Maximum atomic spin moment and band gap of crystals that contain sodium

Each of the 12 crystals that contain sodium in the table was calculated with r2SCAN in VASP, and the table gives the resulting maximum atomic spin moment and band gap. The geometries of the crystals come from an earlier relaxation with PBE.

```
crystal,structure,max. spin moment of an atom (μB),band gap (eV)
NaRuO2,R-3m,0.9,0.000
Na2LiOs2O6,R-3,0.4,0.000
NaCrN2,I-42d,1.3,0.000
NaFe4Sb12,Im-3,1.1,0.000
NaLiNi4O6,P-3m1,1.3,0.000
NaFe2O3,P-3m1,3.9,0.000
NaCrTe2,R-3m,3.3,0.227
NaFeF3,Cmcm,3.7,0.849
NaCrSe2,C2/m,3.1,0.938
NaFeO2,C2/m,4.1,1.028
NaMn2InTe4,I-42m,4.3,1.671
Na2LiFeF6,P-3m1,4.2,2.608
```

There is a general tendency for a larger maximum atomic spin moment to go with a larger band gap. A departure from this pattern is seen for NaFe2O3 and NaCrSe2. Their maximum atomic spin moments are 3.9 μB and 3.1 μB, so NaFe2O3 has the larger maximum atomic spin moment, but the band gaps are 0.000 eV and 0.938 eV, so the band gap of NaFe2O3 is smaller. Separating the table into crystals that contain iron and those that do not gives mean maximum atomic spin moments of 3.4 μB for the 5 in the first group and 2.1 μB for the rest. The largest maximum atomic spin moment in the table belongs to NaMn2InTe4 (4.3 μB), the smallest to Na2LiOs2O6 (0.4 μB).